# Calculated effective hole mass and minimum direct gap of crystals of three elements

The following table gives calculated effective hole mass and minimum direct gap for 13 crystals of three elements. The calculations used optB88-vdW as implemented in SIESTA 5.4.2. A relaxation with PBEsol preceded these calculations and supplied the crystal structures. Unlike the other columns, the mean atomic mass derives from the formula rather than from the calculations.

```
crystal             hole mass (mₑ)  mean atomic mass (u)  minimum direct gap (eV)
Ta3VO10 (Pm)                   3.2                  53.8                      1.5
HfSn3O8 (P2)                   2.5                  55.2                      2.2
HfTi3O8 (P2)                   2.0                  37.5                      2.8
MgCrO4 (Cmcm)                  2.0                  23.4                      2.5
LiNbO3 (R-3c)                  1.8                  29.6                      2.6
Mg5Zn2O7 (R-3m)                1.1                  26.0                      3.4
Sr6GaP5 (P6_3/mcm)             1.0                  62.5                      1.2
ZrSiC2 (R3m)                   0.8                  35.8                      1.0
ZnSiN2 (R3m)                   0.6                  30.4                      0.9
Sc6InN7 (R-3m)                 0.4                  34.5                      1.2
AlInS3 (C2/m)                  0.4                  47.6                      1.1
Sc3AlN4 (I4/mmm)               0.3                  27.2                      0.4
InAlSb2 (Cm)                   0.1                  96.3                      0.5
```

Crystals with a larger effective hole mass generally have a larger minimum direct gap as well. Ta3VO10 has a larger effective hole mass than Mg5Zn2O7 (3.2 mₑ against 1.1 mₑ), yet its minimum direct gap is smaller, at 1.5 eV against 3.4 eV. Of all entries, the largest minimum direct gap belongs to Mg5Zn2O7 (3.4 eV) and the smallest minimum direct gap to Sc3AlN4 (0.4 eV). Averaged over the 6 crystals that contain oxygen, the minimum direct gap is 2.5 eV, compared with 0.9 eV for the remaining entries.